VASP 6.6.1 was used with PBEsol for all entries. The table holds distance to the site's neighbours, change in volume per atom and density of states near the Fermi level. It covers 10 point defects in crystals that contain calcium.

```
crystal	crystal structure	defect	mean distance to neighbours (Å)	change in volume (%)	DOS within 0.4 eV of the Fermi level (states/eV per atom)
CaTaFe4	F-43m	Sc-doped, cell of 24 atoms	2.92	0.677	0.9
CaMg2	P6_3/mmc	Hf-doped, cell of 36 atoms	3.53	-2.496	0.7
CaMg3	Fm-3m	Au-doped, cell of 32 atoms	3.00	-2.363	0.5
CaCu5	P6/mmm	25% Ta	3.01	-3.191	0.5
CaPbBi2	P4/mmm	12.5% Ag	3.36	-1.586	0.5
CaHfCu7Hg3	Pm	7.14% Ag	2.75	1.896	0.5
CaNiGeH	P4/nmm	25% Ga	2.35	0.018	0.4
CaSi2	R-3m	25% Al	2.36	5.732	0.3
CaLi2ZrAs4	P4mm	25% Mg	2.66	1.871	0.3
CaPbH4	Pmn2_1	La-doped, cell of 24 atoms	2.42	2.062	0.1
```

Among these crystals, Hf-doped CaMg2 has the largest distance to the site's neighbours. CaNiGeH with 25% Ga has the smallest one. A larger distance to the site's neighbours mostly goes with a smaller change in volume per atom. The link is not strict. CaHfCu7Hg3 with 7.14% Ag and CaNiGeH with 25% Ga break this trend. CaHfCu7Hg3 with 7.14% Ag has the larger distance to the site's neighbours of the two, 2.75 Å against 2.35 Å. Yet its change in volume per atom is larger: 1.896 % against 0.018 %. CaNiGeH with 25% Ga and CaSi2 with 25% Al have nearly the same distance to the site's neighbours: 2.35 Å and 2.36 Å. Their change in volume per atom differs clearly: 0.018 % and 5.732 %.